We ran r2SCAN in VASP on 16 crystals that contain tungsten. What came out is the density, mean nearest-neighbour distance and density of states near the Fermi level you see in the table. The mean atomic mass isn't a calculated result. It follows straight from the formula.

```
crystal     structure  mean atomic mass (u)  density (g/cm³)  mean nearest-neighbour distance (Å)  DOS within 0.2 eV of the Fermi level (states/eV per atom)
Ta2W4Mo          R-3m                170.46           17.237                                 2.73                                                      0.368
W2Mo             Cmme                154.54           16.158                                 2.73                                                      0.464
Ta5WN3             Cm                125.62           15.863                                 2.13                                                      0.424
WB           I4_1/amd                 97.33           15.589                                 2.10                                                      0.285
Ta2WCN2         P-6m2                 97.63           15.009                                 2.19                                                      0.228
TaCu6W         P4/mmm                 93.26           11.636                                 2.58                                                      0.524
WMoGe2           P2_1                106.26           11.477                                 2.49                                                      0.625
WO2          I4_1/amd                 71.95           11.029                                 1.99                                                      0.280
HfWO4            Cmmm                 71.05            9.900                                 2.03                                                      0.718
NbWSiGe          Pmm2                 94.37            9.859                                 2.57                                                      0.490
Zr2W3Si4         C2/m                 94.03            9.856                                 2.61                                                      0.517
CoW2Si3Ge3       I4mm                 80.97            9.807                                 2.50                                                      0.183
NbWO4           I-4m2                 56.79            8.360                                 1.99                                                      0.229
TiWO4           I-4m2                 49.28            7.433                                 1.96                                                      0.304
TiAl5CoW       P4/mmm                 53.19            6.130                                 2.64                                                      0.586
WMoO5            I4mm                 51.40            4.824                                 1.87                                                      0.381
```

Put the mean atomic mass next to the density. Mostly, when one goes up, so does the other. The trend isn't perfect. Compare Zr2W3Si4 with WO2. Mean atomic mass: 94.03 u and 71.95 u. Density: 9.856 g/cm³ and 11.029 g/cm³. So Zr2W3Si4 has the higher mean atomic mass, but its density is lower. Zr2W3Si4 is less dense than WO2, although its atoms weigh more. The reason is the volume per atom: 15.84 Å³ for Zr2W3Si4, 10.83 Å³ for WO2. Density is mass over that volume. Put WMoGe2 and WB side by side as well. Mean atomic mass: 106.26 u for WMoGe2, 97.33 u for WB. So WMoGe2 is the one with the higher mean atomic mass. Density: 11.477 g/cm³ for WMoGe2, 15.589 g/cm³ for WB. Here the density of WMoGe2 is the lower one. Why is WMoGe2 less dense than WB? Its atoms are heavier, after all. The answer is space. Each atom in WMoGe2 takes 15.37 Å³, against 10.37 Å³ in WB. Density is mean atomic mass over volume per atom. So the extra room wins. Average the density over the 4 crystals that contain tantalum. You get 14.936 g/cm³. Over the rest, 10.035 g/cm³. For the density, the two ends are Ta2W4Mo at 17.237 g/cm³ and WMoO5 at 4.824 g/cm³.